This table holds calculated density of states near the Fermi level and mean nearest-neighbour distance for 15 crystals that contain gallium. The method was PBEsol, run in GPAW.

```
crystal     structure  DOS within 0.2 eV of the Fermi level (states/eV per atom)  mean nearest-neighbour distance (Å)
GaInTe2          R-3m                                                      0.420                               2.9627
GaTe        rock salt                                                      0.396                               2.8998
MgGa5           P-6m2                                                      0.406                               2.8347
SrGaAg2          R-3m                                                      0.486                               2.8017
GaAuMo2        P4/mmm                                                      0.639                               2.7314
GaAg             Cmmm                                                      0.265                               2.7003
Ta3Nb3Ga2        Pmm2                                                      1.332                               2.6118
Li2GaPt         F-43m                                                      0.338                               2.6051
LaAlGa2S6      P4/mmm                                                      0.641                               2.5692
LuGa5Co        P4/mmm                                                      0.285                               2.5669
Al2GaInNi4       Pmmm                                                      0.432                               2.4897
AlGaNi2        P4/mmm                                                      0.428                               2.4872
Cr3Ga2Mo3         R32                                                      0.624                               2.4313
GaBSb2            R3m                                                      0.062                               2.3697
ScGa3B3           R3m                                                      0.350                               1.9465
```

Of all the crystals here, GaInTe2 has the largest mean nearest-neighbour distance: 2.9627 Å. At the other end sits ScGa3B3, with 1.9465 Å. These crystals show no clear relation between density of states near the Fermi level and mean nearest-neighbour distance.